# Computed band gap and density of crystals of space group Pnma

For 12 crystals of space group Pnma, the table gives the band gap and density that the unnamed code yields at the HISS level.

| crystal | band gap (eV) | density (g/cm³) |
|---|---|---|
| BaPb2 | 0.20 | 7.888 |
| PtSi | 0.00 | 12.565 |
| CsBaBr3 | 6.05 | 4.047 |
| YScO3 | 7.31 | 4.983 |
| NiGe | 0.00 | 8.428 |
| CaPb2 | 0.00 | 7.949 |
| GdScO3 | 7.08 | 6.692 |
| CsPbBr3 | 3.98 | 4.998 |
| RuSi | 0.00 | 8.214 |
| BaCaPb4 | 0.00 | 8.215 |
| SnS | 1.56 | 4.957 |
| PdSi | 0.00 | 7.719 |

Where the density is higher, the band gap is usually smaller. GdScO3 and SnS run against this tendency: GdScO3 has the higher density of the two (6.692 g/cm³ against 4.957 g/cm³), yet its band gap, 7.08 eV, is larger than that of SnS, 1.56 eV.

The tendency also fails for YScO3 and CsBaBr3. Here YScO3 reaches 4.983 g/cm³ in density against 4.047 g/cm³ for CsBaBr3, so its density is higher, yet its band gap is larger, with 7.31 eV against 6.05 eV. YScO3 and SnS have nearly the same density (4.983 g/cm³ and 4.957 g/cm³) but clearly different values of the band gap (7.31 eV and 1.56 eV).